Calculated effective hole mass and effective electron mass of crystals of three elements

Calculations with PBE in CP2K gave the effective hole mass and effective electron mass shown below for 10 crystals of three elements. The geometries used here come from an earlier relaxation with PBEsol. The column for mean atomic mass follows directly from each formula and involves no calculation of the crystal.

| crystal | mean atomic mass (u) | hole mass (mₑ) | electron mass (mₑ) |
|---|---|---|---|
| MnCd2S3 (Imm2) | 62.7 | 0.27 | 0.101 |
| AgAuO (Cmme) | 106.9 | 0.30 | 0.419 |
| InBN2 (P3m1) | 38.4 | 0.40 | 0.188 |
| ScAlN2 (Pm) | 25.0 | 0.46 | 0.335 |
| GaAlN2 (R3m) | 31.2 | 0.50 | 0.226 |
| HfPbO3 (P4mm) | 86.7 | 0.54 | 0.300 |
| Sr3Sc2S6 (I4/mmm) | 49.6 | 0.58 | 0.994 |
| Li3IBr2 (I4/mmm) | 51.3 | 0.72 | 0.348 |
| SrAs2O6 (P-31m) | 37.1 | 3.14 | 0.462 |
| Sc2SnO5 (Pnma) | 36.1 | 3.95 | 0.615 |

Most crystals with a larger effective hole mass also show a larger effective electron mass. The tendency does not hold for GaAlN2 and AgAuO. Although GaAlN2 has the larger effective hole mass, 0.50 mₑ against 0.30 mₑ, its effective electron mass of 0.226 mₑ is smaller than the 0.419 mₑ of AgAuO. For the 4 crystals that contain oxygen, the mean effective hole mass is 1.98 mₑ, compared with 0.49 mₑ for the others. The effective hole mass ranges from 0.27 mₑ for MnCd2S3 to 3.95 mₑ for Sc2SnO5.